## Minimum direct gap, shear modulus and mean nearest-neighbour distance for a set of crystals that contain nickel

The table lists 8 crystals that contain nickel with their minimum direct gap, shear modulus and mean nearest-neighbour distance. We calculate all values with r2SCAN in GPAW 26.7.0.

| crystal | structure | minimum direct gap (eV) | shear modulus (GPa) | mean nearest-neighbour distance (Å) |
|---|---|---|---|---|
| HfNiSi | half-Heusler | 1.449 | 97.7 | 2.4933 |
| TiNiGe | half-Heusler | 1.653 | 94.4 | 2.4331 |
| HfNiGe | half-Heusler | 1.551 | 93.2 | 2.5204 |
| ScNiP | half-Heusler | 1.418 | 77.7 | 2.4490 |
| LuNiSb | half-Heusler | 1.317 | 68.8 | 2.6946 |
| YNiSb | half-Heusler | 1.324 | 61.5 | 2.7392 |
| ScNiBi | half-Heusler | 1.173 | 61.5 | 2.6890 |
| Li2NiH4 | I4/mmm | 1.150 | 16.0 | 1.6870 |

The shear modulus ranges from 16.0 GPa for Li2NiH4 to 97.7 GPa for HfNiSi. The table shows a trend. The shear modulus is usually higher in crystals whose minimum direct gap is larger. An exception is TiNiGe against HfNiSi. Its minimum direct gap is larger (1.653 eV against 1.449 eV), yet its shear modulus is lower (94.4 GPa against 97.7 GPa).